**Formation energies for a set of crystals of space group Pmn2_1 that contain germanium**

Below are calculated values of formation energies for 8 crystals of space group Pmn2_1 that contain germanium. The calculations used PBE in Quantum ESPRESSO 7.5. Mean atomic masses are taken from the formulas.

| crystal | formation energy (eV/atom) | mean atomic mass (u) |
|---|---|---|
| CoCuGe2 | -0.04 | 67 |
| CoPtGe2 | -0.32 | 100 |
| Ni2SiGe | -0.39 | 55 |
| TiNiSiGe | -0.40 | 52 |
| Pd2SiGe | -0.49 | 78 |
| Pt2SiGe | -0.56 | 123 |
| Rh2SiGe | -0.67 | 77 |
| WGeO4 | -1.69 | 53 |

The formation energy and the mean atomic mass show no clear relation in this table. Along Ni2SiGe -0.39 eV/atom, Pd2SiGe -0.49 eV/atom, Pt2SiGe -0.56 eV/atom, only one element changes, each time to the next one down its group. The formation energy drops with each step.